Quantum ESPRESSO 7.5 calculations with LDA gave the ionisation energy, mean nearest-neighbour distance and electron affinity of the 7 films that contain mercury in the table.

```json
[
  {"crystal": "ZnHgTeSe(11-20)", "crystal structure": "R3m", "film": "6.4 Å", "ionisation energy (eV)": 5.42, "mean nearest-neighbour distance (Å)": 2.5027, "electron affinity (eV)": 4.3},
  {"crystal": "MgHgSe2(11-20)", "crystal structure": "P3m1", "film": "6.4 Å", "ionisation energy (eV)": 5.93, "mean nearest-neighbour distance (Å)": 2.5269, "electron affinity (eV)": 4.3},
  {"crystal": "Hg3TeS2(11-20)", "crystal structure": "P3m1", "film": "4.3 Å", "ionisation energy (eV)": 5.45, "mean nearest-neighbour distance (Å)": 2.4929, "electron affinity (eV)": 4.3},
  {"crystal": "ZnHgF4(100)", "crystal structure": "–", "film": "10 Å, F at the surface", "ionisation energy (eV)": 7.94, "mean nearest-neighbour distance (Å)": 2.0472, "electron affinity (eV)": 6.7},
  {"crystal": "Zn3Hg2Te4Se(010)", "crystal structure": "Imm2", "film": "6.5 Å", "ionisation energy (eV)": 5.02, "mean nearest-neighbour distance (Å)": 2.5851, "electron affinity (eV)": 4.3},
  {"crystal": "CdHgSeS(11-20)", "crystal structure": "R3m", "film": "8.4 Å", "ionisation energy (eV)": 5.75, "mean nearest-neighbour distance (Å)": 2.4913, "electron affinity (eV)": 4.8},
  {"crystal": "Zn3Hg3Cl2F10(100)", "crystal structure": "–", "film": "10 Å, Cl at the surface", "ionisation energy (eV)": 7.04, "mean nearest-neighbour distance (Å)": 2.0961, "electron affinity (eV)": 6.6}
]
```

The mean nearest-neighbour distance ranges from 2.0472 Å for ZnHgF4(100) to 2.5851 Å for Zn3Hg2Te4Se(010). On the whole, the electron affinity is smaller for crystals whose mean nearest-neighbour distance is larger.